Log entry: maximum atomic spin moment, volume per atom and formation energy of crystals of space group Imm2

The numbers in this table are calculated, not measured: maximum atomic spin moment, volume per atom and formation energy for 9 crystals of space group Imm2, from PBE runs in VASP 6.6.1.

```
crystal      max. spin moment of an atom (μB)  volume per atom (Å³)  formation energy (eV/atom)
CaMnPb                                    3.8                  25.6                       -0.07
Ca3Co3Sn2Pb                               1.1                  21.6                       -0.19
Ni3W2B5                                   0.0                   9.8                       -0.19
Mn2HgSe2S                                 4.3                  26.1                       -0.33
Ta6Cr3Co3C2                               0.0                  13.2                       -0.34
MnCr11P6                                  1.5                  11.7                       -0.41
TiVP2                                     0.2                  14.4                       -0.91
TiWO4                                     0.8                  18.3                       -2.30
ZrTi2NbO8                                 0.3                  11.7                       -3.00
```

There is a general tendency for a larger maximum atomic spin moment to come with a larger volume per atom. Compare MnCr11P6 with TiVP2: maximum atomic spin moment is 1.5 μB and 0.2 μB, volume per atom is 11.7 Å³ and 14.4 Å³. So MnCr11P6 has the larger maximum atomic spin moment but the smaller volume per atom. Among the crystals, 3 contain manganese. Their mean maximum atomic spin moment is 3.2 μB, against 0.4 μB for the remaining ones.